**A table of density, formation energy and volume per atom for crystals that contain titanium**

Here we look at 18 crystals that contain titanium. Their density, formation energy and volume per atom, given in the table, come from calculations with PBEsol carried out in the unnamed plane-wave code.

| crystal | structure | density (g/cm³) | formation energy (eV/atom) | volume per atom (Å³) |
|---|---|---|---|---|
| TiTaRuW | F-43m | 13.959 | -0.1289 | 15.278 |
| Ti2RuMo | Heusler | 8.296 | -0.3910 | 14.649 |
| LaTi2PbO6 | R32 | 7.444 | -2.8753 | 11.997 |
| Ti2Pd | P4/nmm | 7.101 | -0.3303 | 15.757 |
| Ti2PtMoSi4 | Pm | 7.082 | -0.5486 | 14.629 |
| TiNiTe4 | P2/m | 7.069 | -0.3805 | 24.156 |
| Ti2NbCN2 | I4mm | 6.370 | -1.4060 | 9.935 |
| TiNbSi2Ge2 | F222 | 6.365 | -0.5584 | 14.878 |
| HfTi2O5 | Cm | 6.356 | -3.0922 | 11.567 |
| Ti3Sn | P6_3/mmc | 6.275 | -0.3556 | 17.355 |
| Ba2ZrTiO6 | Amm2 | 6.133 | -3.2978 | 13.801 |
| Ti2TaSi6 | C222 | 5.879 | -0.6497 | 13.972 |
| ZrTi3Mo4Si8 | C2 | 5.851 | -0.4194 | 14.957 |
| TiSe2 | P2_1/c | 5.654 | -0.9929 | 20.149 |
| TiNbO4 | Pc | 5.125 | -2.8575 | 11.057 |
| Sr2TiGeO6 | P-3m1 | 5.046 | -2.5992 | 12.891 |
| Ti2SiGeO8 | I-4m2 | 4.463 | -2.5751 | 10.060 |
| TiWO5 | I4mm | 4.278 | -2.4303 | 17.285 |

The volume per atom ranges from 9.935 Å³ for Ti2NbCN2 up to 24.156 Å³ for TiNiTe4. The volume per atom and the formation energy tend to rise together: where the volume per atom is larger, the formation energy is usually higher too. One exception is Ba2ZrTiO6 compared with Ti2NbCN2. Its volume per atom of 13.801 Å³ exceeds the 9.935 Å³ of Ti2NbCN2, while its formation energy of -3.2978 eV/atom is lower than the -1.4060 eV/atom of Ti2NbCN2. If we split the table, the 7 crystals that contain oxygen come to a mean volume per atom of 12.665 Å³, and the remaining ones to 15.974 Å³.